The table covers 16 crystals of space group P-3m1. For each one it lists the minimum optical phonon frequency and shear modulus, as calculated in VASP 6.6.1 with PBEsol.

| crystal | min. optical phonon at Γ (cm⁻¹) | shear modulus (GPa) |
|---|---|---|
| CaCd2As2 | 64 | 32 |
| NiCu2Ag | 63 | 56 |
| BaAg2S2 | 54 | 20 |
| K3NaS2O8 | 36 | 21 |
| SrMg2Sb2 | 75 | 27 |
| PdPtTe2 | 57 | 23 |
| Sr3SeO2 | 79 | 42 |
| CdAg2Au | 46 | 29 |
| Sc5InN6 | 92 | 143 |
| BaCd2Sb2 | 39 | 16 |
| Al2GaInO6 | 98 | 95 |
| Gd2O3 | 103 | 49 |
| BaCaLi2Bi2 | 61 | 27 |
| MnFeTe2 | 136 | 45 |
| GaAg2BiO4 | 27 | 25 |
| HfV2C3 | 142 | 209 |

In most cases, going to a crystal with a higher minimum optical phonon frequency also brings a higher shear modulus. The tendency does not hold everywhere. Take BaAg2S2 and GaAg2BiO4: BaAg2S2 has the higher minimum optical phonon frequency, 54 cm⁻¹ against 27 cm⁻¹, but its shear modulus of 20 GPa is lower than the 25 GPa of GaAg2BiO4. The highest minimum optical phonon frequency in the table belongs to HfV2C3, at 142 cm⁻¹, and the lowest to GaAg2BiO4, at 27 cm⁻¹.